### Calculated values of band gap, mean nearest-neighbour distance and lattice parameter c for crystals of space group P4mm that contain phosphorus

The table lists 7 crystals of space group P4mm that contain phosphorus together with their band gap, mean nearest-neighbour distance and lattice parameter c, calculated with PBEsol in GPAW.

| crystal | band gap (eV) | mean nearest-neighbour distance (Å) | c (Å) |
|---|---|---|---|
| Cs2Mg2SbP | 0.933 | 3.0499 | 8.62 |
| Rb2Mg2SbP | 1.088 | 3.0148 | 8.20 |
| K2Mg2SbP | 1.181 | 2.9766 | 7.89 |
| Na2Mg2SbP | 0.823 | 2.8013 | 7.28 |
| BaSn2AsP | 0.000 | 2.7793 | 6.34 |
| BaCd2AsP | 0.217 | 2.7435 | 7.35 |
| BaZn2AsP | 0.000 | 2.5948 | 7.19 |

For Na2Mg2SbP 0.823 eV, K2Mg2SbP 1.181 eV, Rb2Mg2SbP 1.088 eV, Cs2Mg2SbP 0.933 eV, in which one element moves down its group, the band gap shows no uniform trend. The lattice parameter c and the band gap tend to rise together across the table. An exception is Cs2Mg2SbP compared with K2Mg2SbP. Although Cs2Mg2SbP has the larger lattice parameter c, 8.62 Å against 7.89 Å, its band gap of 0.933 eV is smaller than the 1.181 eV of K2Mg2SbP. The mean band gap is 1.006 eV over the 4 crystals that contain antimony and 0.072 eV over the remaining ones. Although the lattice parameter c of Na2Mg2SbP (7.28 Å) is close to that of BaCd2AsP (7.35 Å), their band gap differs markedly: 0.823 eV against 0.217 eV.